Below you will find 11 crystals that contain sulfur. Their density, mean nearest-neighbour distance and minimum direct gap were calculated with r2SCAN+D3(BJ), and VASP was the program used.

```
crystal,structure,density (g/cm³),mean nearest-neighbour distance (Å),minimum direct gap (eV)
H2SO3,P1,2.186,1.1600,5.99
CS2,R-3c,1.622,1.5473,3.25
Hg4TeSO8,P2,7.246,1.8169,1.89
AlPS4,I222,2.131,2.0827,3.05
Cu2WS4,I-42m,4.984,2.2512,1.96
MgTiS3,P4mm,2.287,2.3157,1.75
NbGaSe2S2,Pm,4.726,2.3993,0.20
Zr2PtS6,P-31m,4.813,2.4571,1.56
TiSeS,R3m,4.240,2.4765,0.96
In4Se3S,C2/m,5.228,2.5996,0.97
SnPbS4,P3m1,5.306,2.6235,0.98
```

A quick scan shows that the mean nearest-neighbour distance ranges from 1.1600 Å for H2SO3 up to 2.6235 Å for SnPbS4. As a general pattern, the mean nearest-neighbour distance tends to be smaller where the minimum direct gap is larger. Some crystals may not follow it. Looking closely, SnPbS4 and NbGaSe2S2 do not fit the pattern. The minimum direct gap is 0.98 eV for SnPbS4 and 0.20 eV for NbGaSe2S2, while the mean nearest-neighbour distance is 2.6235 Å for SnPbS4 and 2.3993 Å for NbGaSe2S2, so the mean nearest-neighbour distance of SnPbS4 is larger.